**Table of net spin moment per atom, Poisson's ratio and elastic constant C12 for crystals with the half-Heusler structure**

All 9 crystals with the half-Heusler structure in the table were calculated in VASP with PBEsol, and the net spin moment per atom, Poisson's ratio and elastic constant C12 given are the resulting values.

| crystal | net moment per atom (μB) | Poisson's ratio | C12 (GPa) |
|---|---|---|---|
| ZrCoSb | 0.03 | 0.26 | 78 |
| TiCoSb | 0.05 | 0.28 | 92 |
| CoMoSi | 0.18 | 0.32 | 161 |
| NbCoSb | 0.53 | 0.33 | 115 |
| MnPtAs | 1.33 | 0.44 | 134 |
| MnPtP | 1.33 | 0.48 | 154 |
| MnPtSb | 1.34 | 0.39 | 117 |
| MnPdSb | 1.34 | 0.39 | 102 |
| GdNiSb | 2.33 | 0.25 | 44 |

- Of all the entries, MnPtP comes out with the highest Poisson's ratio (0.48) and GdNiSb with the lowest Poisson's ratio (0.25).
- A higher Poisson's ratio tends to go with a higher elastic constant C12, although not in every case.
- This does not hold for MnPtSb and CoMoSi. The Poisson's ratio of MnPtSb is higher (0.39 against 0.32), but its elastic constant C12 of 117 GPa is lower than the 161 GPa of CoMoSi.
- The Poisson's ratio decreases step by step along MnPtP 0.48, MnPtAs 0.44, MnPtSb 0.39, in which one element is replaced by the one below it in the same group.